### Results for single layers: net spin moment per atom and band gap

For this sheet I ran rev-vdW-DF2 calculations in VASP on 11 single layers. The table gives the resulting net spin moment per atom and band gap. Before these calculations, I relaxed the crystal structures with PBEsol.

<table>
<tr><th>crystal</th><th>net moment per atom (μB)</th><th>band gap (eV)</th></tr>
<tr><td>NiTe</td><td>0.087</td><td>0.000</td></tr>
<tr><td>VSe2</td><td>0.108</td><td>0.000</td></tr>
<tr><td>Hf2VS6</td><td>0.112</td><td>0.000</td></tr>
<tr><td>CrAsS4</td><td>0.318</td><td>0.000</td></tr>
<tr><td>CrBiS4</td><td>0.336</td><td>0.000</td></tr>
<tr><td>CrSbS4</td><td>0.441</td><td>0.000</td></tr>
<tr><td>CrPS4</td><td>0.500</td><td>0.634</td></tr>
<tr><td>FeTe</td><td>0.900</td><td>0.000</td></tr>
<tr><td>CrBrO</td><td>1.000</td><td>0.512</td></tr>
<tr><td>Cr4S3Br4O</td><td>1.000</td><td>0.349</td></tr>
<tr><td>Cr4SBr4O3</td><td>1.000</td><td>0.460</td></tr>
</table>

Crystals with a larger net spin moment per atom mostly have a larger band gap as well. Not every pair follows this. For Cr4S3Br4O the net spin moment per atom is 1.000 μB and for CrPS4 it is 0.500 μB, so Cr4S3Br4O has the larger net spin moment per atom, yet the band gap of Cr4S3Br4O, 0.349 eV, is smaller than that of CrPS4, 0.634 eV. Split into two groups, the table gives a mean net spin moment per atom of 1.000 μB for the 3 crystals that contain bromine and 0.350 μB for all others.